## Densities of states near the Fermi level of crystals that contain tantalum

Using SIESTA with PBE, the densities of states near the Fermi level were calculated for 18 crystals that contain tantalum. The table shows the results. Structures were not relaxed with the method used here but earlier, with r2SCAN. Unlike the other columns, the mean atomic mass is not calculated but taken from the formula.

```
crystal     structure  mean atomic mass (u)  DOS within 0.2 eV of the Fermi level (states/eV per atom)
Ta3Si2Ge4        C222                    99                                                       0.37
TiTaWMo          Pmmn                   127                                                       1.00
Hf2Ta2NbC5       Imm2                    87                                                       0.31
TaWN2              Cm                    98                                                       0.51
HfTaN          P4/nmm                   124                                                       0.45
Ta4WN5          P-6m2                    98                                                       0.24
TaMo2N3         P-3m1                    69                                                       0.57
Ta3VSi4          Pmmm                    88                                                       0.45
TiTaAl2        P4/mmm                    71                                                       0.68
ZrTa4N5         P-6m2                    89                                                       0.23
Ta2Nb4C3         C2/m                    86                                                       0.34
HfTaNb2N4        P4mm                    75                                                       0.41
ZrTa3Si4         Pmmm                    93                                                       0.38
TiTaNb2N4        P4mm                    59                                                       0.45
CsTaTe3      P6_3/mmc                   139                                                       0.41
Ba2TaBiO6      P4/mmm                    76                                                       0.09
TaVN2              Cm                    65                                                       0.42
TiTaSi2        P4/mmm                    71                                                       0.62
```

The density of states near the Fermi level ranges from 0.09 states/eV per atom for Ba2TaBiO6 to 1.00 states/eV per atom for TiTaWMo. Sorting by mean atomic mass does not bring the density of states near the Fermi level into any recognisable order for this set. Grouping the crystals helps here: the 4 that contain titanium have a mean density of states near the Fermi level of 0.69 states/eV per atom, the rest a mean of 0.37 states/eV per atom.